### Results for crystals that contain manganese: minimum optical phonon frequency, mean nearest-neighbour distance and maximum zone-centre phonon frequency without LO shift

We calculated minimum optical phonon frequency, mean nearest-neighbour distance and maximum zone-centre phonon frequency without LO shift for 10 crystals that contain manganese. The method was PET-OMat-S and the program was UPET. The results are collected in the table below.

```
crystal     structure  min. optical phonon at Γ (cm⁻¹)  mean nearest-neighbour distance (Å)  max. phonon at Γ, no LO shift (cm⁻¹)
MgMn3Cu2O8       R-3m                           -81.54                                 1.98                                 569.9
Mn4SiGe3           R3                           134.44                                 2.40                                 377.8
ThMn2Si2       I4/mmm                           137.27                                 2.53                                 373.8
Mn2Fe2Co         C2/m                           144.62                                 2.42                                 293.6
Mn3Fe3Pt2       P-4m2                            91.62                                 2.63                                 242.1
MgMnTe2         P-3m1                            87.25                                 2.94                                 236.4
MnW3             R-3m                            88.32                                 2.70                                 234.1
MnCu7Sb4         Amm2                            57.40                                 2.62                                 227.2
CaMn2Sb2        P-3m1                            47.87                                 2.85                                 180.8
MnPtTe2         P-3m1                            55.85                                 2.83                                 159.3
```

Of all the crystals here, MgMnTe2 has the largest mean nearest-neighbour distance, with 2.94 Å. The smallest mean nearest-neighbour distance is found for MgMn3Cu2O8, with 1.98 Å. Most crystals with a larger mean nearest-neighbour distance have a lower maximum zone-centre phonon frequency without LO shift. This is a tendency, not a strict rule. The tendency does not hold everywhere. Take MgMnTe2 and MnCu7Sb4. The mean nearest-neighbour distance of MgMnTe2 is 2.94 Å and that of MnCu7Sb4 is 2.62 Å, so MgMnTe2 has the larger mean nearest-neighbour distance. Even so, the maximum zone-centre phonon frequency without LO shift of MgMnTe2 is higher than that of MnCu7Sb4, 236.4 cm⁻¹ compared with 227.2 cm⁻¹. A negative value in this phonon table is not a real frequency. It is an imaginary one, and its presence tells us the structure is not stable in this form.